The table below lists the basal-plane product of resistivity and mean free path, mean nearest-neighbour distance and formation energy of 9 crystals that contain nitrogen, all calculated with r2SCAN in VASP 6.6.1.

| crystal | basal-plane product of resistivity and mean free path (×10⁻¹⁶ Ω m²) | mean nearest-neighbour distance (Å) | formation energy (eV/atom) |
|---|---|---|---|
| AlInSbN (R3m) | 33.061 | 2.16 | −0.1072 |
| CsN2 (I4/mmm) | 25.195 | 1.80 | −0.2510 |
| VWCN (R3m) | 6.960 | 2.07 | −0.4270 |
| TaRuN (P4/nmm) | 8.225 | 2.14 | −0.6947 |
| HfMoCN (P3m1) | 11.473 | 2.21 | −0.7442 |
| TaNbN2 (P4/mmm) | 4.723 | 2.20 | −1.0648 |
| Ti2MoCN2 (I4mm) | 5.701 | 2.09 | −1.1584 |
| Ti2VCN2 (I4mm) | 6.487 | 2.08 | −1.4341 |
| Zr2NbCN2 (I4mm) | 7.065 | 2.24 | −1.4524 |

The basal-plane product of resistivity and mean free path ranges from 4.723 ×10⁻¹⁶ Ω m² for TaNbN2 up to 33.061 ×10⁻¹⁶ Ω m² for AlInSbN. As a general trend, a crystal with a larger basal-plane product of resistivity and mean free path tends to have a higher formation energy too. The trend does not hold for Zr2NbCN2 and TaNbN2. Although the basal-plane product of resistivity and mean free path of Zr2NbCN2 is larger (7.065 ×10⁻¹⁶ Ω m² against 4.723 ×10⁻¹⁶ Ω m²), its formation energy of −1.4524 eV/atom is lower than the −1.0648 eV/atom of TaNbN2. Compare VWCN and Zr2NbCN2: their basal-plane products of resistivity and mean free path are almost equal, at 6.960 ×10⁻¹⁶ Ω m² and 7.065 ×10⁻¹⁶ Ω m², whereas their formation energies differ markedly, at −0.4270 eV/atom and −1.4524 eV/atom.